The table below lists the volume per atom and density of 6 crystals of space group P4/nmm, calculated with r2SCAN+rVV10 in the unnamed code. Unlike the other columns, the mean atomic mass is not computed but simply read off from the formula.

```
crystal  volume per atom (Å³)  density (g/cm³)  mean atomic mass (u)
Ta2Se                   18.89             12.9                146.96
PbO                     19.84              9.3                111.60
CuI                     26.10              6.1                 95.22
LaTlO2                  19.33              8.1                 93.82
SnO                     17.14              6.5                 67.35
KScS2                   23.03              2.7                 37.04
```

As a rule, the mean atomic mass and the density go up together here, though not in every case. It does not hold for CuI and LaTlO2. Here the crystal with the higher mean atomic mass, CuI (95.22 u against 93.82 u), is also the one whose density is lower (6.1 g/cm³ against 8.1 g/cm³). The atoms in CuI are spread over more space than those in LaTlO2, with 26.10 Å³ per atom against 19.33 Å³. That is why CuI ends up less dense despite its heavier atoms, since density is mean atomic mass over volume per atom.